# Calculated values of Debye temperature, shear modulus, Poisson's ratio and density for crystals that contain tantalum

Calculations with SevenNet-0, performed in SevenNet 0.13.0, yield the Debye temperature, shear modulus, Poisson's ratio and density of the 13 crystals that contain tantalum listed below.

| crystal | structure | elastic Debye temperature (K) | shear modulus (GPa) | Poisson's ratio | density (g/cm³) |
|---|---|---|---|---|---|
| TaPb2BiO6 | R-3 | 265.36 | 37.59 | 0.348 | 9.56 |
| TaW2Mo | P2/m | 219.19 | 44.12 | 0.420 | 16.11 |
| TaGaO4 | Cmc2_1 | 374.93 | 46.88 | 0.318 | 6.71 |
| ScTaO4 | C2/m | 408.65 | 49.52 | 0.354 | 5.72 |
| LuTaO4 | P2_1/c | 338.78 | 52.92 | 0.222 | 9.29 |
| TaMnMoP3 | R3 | 354.13 | 54.86 | 0.348 | 8.51 |
| HfTaNb2O8 | Pmmm | 395.59 | 55.86 | 0.376 | 7.53 |
| TaMnAlRu | F-43m | 320.60 | 56.94 | 0.368 | 10.64 |
| ZrHfTaN3 | P3m1 | 382.26 | 77.93 | 0.381 | 11.78 |
| Sr2TiTaO6 | Fm-3m | 496.65 | 79.10 | 0.291 | 6.43 |
| Ba3Ti2TaO9 | P-3m1 | 474.29 | 79.19 | 0.270 | 6.79 |
| YTaSi2O8 | I-4 | 564.34 | 83.21 | 0.309 | 6.15 |
| KLiTa2O6 | Cmmm | 541.03 | 96.92 | 0.212 | 6.59 |

A higher Debye temperature goes, as a rule, with a lower density. The tendency does not hold for ZrHfTaN3 and LuTaO4. With a Debye temperature of 382.26 K, ZrHfTaN3 exceeds LuTaO4 (338.78 K), but the density of ZrHfTaN3, 11.78 g/cm³, is higher than that of LuTaO4, 9.29 g/cm³. A further exception is KLiTa2O6, whose Debye temperature of 541.03 K is higher than the 408.65 K of ScTaO4, while its density of 6.59 g/cm³ is higher than that of ScTaO4 (5.72 g/cm³). A similar Debye temperature does not imply a similar density. For TaGaO4 and ZrHfTaN3 the Debye temperature is 374.93 K and 382.26 K, while the density is 6.71 g/cm³ and 11.78 g/cm³. A mean density of 7.20 g/cm³ is found for the 9 crystals that contain oxygen, and one of 11.76 g/cm³ for the rest. With respect to the density, the extremes are TaW2Mo at 16.11 g/cm³ and ScTaO4 at 5.72 g/cm³.